### Computed values of ionisation energy and band gap for films with (110) faces

Calculated values of ionisation energy and band gap are given below for 10 films with (110) faces. All were obtained with PBEsol using CP2K.

\begin{tabular}{lrrrr}
\hline
crystal & crystal structure & film & ionisation energy (eV) & band gap (eV) \\
\hline
Li3Ag2I5(110) & – & 10 Å, Ag at the surface & 5.83 & 1.7 \\
KCl(110) & – & 9 Å, K at the surface & 5.79 & 4.4 \\
CsRbCl2(110) & P4/mmm & 13.5 Å & 5.76 & 4.6 \\
Li3Cu2I5(110) & – & 10 Å, Cu at the surface & 5.63 & 1.3 \\
RbKCl2(110) & – & 9 Å, Rb at the surface & 5.53 & 4.3 \\
InP(110) & zinc blende & 8.4 Å & 5.36 & 1.3 \\
SiC(110) & zinc blende & 13.9 Å, H-capped & 4.94 & 1.6 \\
CsKCl2(110) & – & 9 Å, Cs at the surface & 4.70 & 4.0 \\
In2SbAs(110) & – & 9 Å, As at the surface & 4.58 & 0.6 \\
Ga5Sb2As3(110) & – & 10 Å, Sb at the surface & 4.39 & 0.2 \\
\hline
\end{tabular}

Where the ionisation energy is higher, the band gap is, as a rule, larger too. This tendency is not followed by Li3Cu2I5(110) and CsKCl2(110). Although Li3Cu2I5(110) has the higher ionisation energy (5.63 eV against 4.70 eV), its band gap is smaller (1.3 eV against 4.0 eV). Among the crystals listed, Li3Ag2I5(110) has the highest ionisation energy, at 5.83 eV, and Ga5Sb2As3(110) the lowest, at 4.39 eV. Although Li3Ag2I5(110) and KCl(110) have almost equal ionisation energies, 5.83 eV and 5.79 eV, their band gaps are clearly different, at 1.7 eV and 4.4 eV.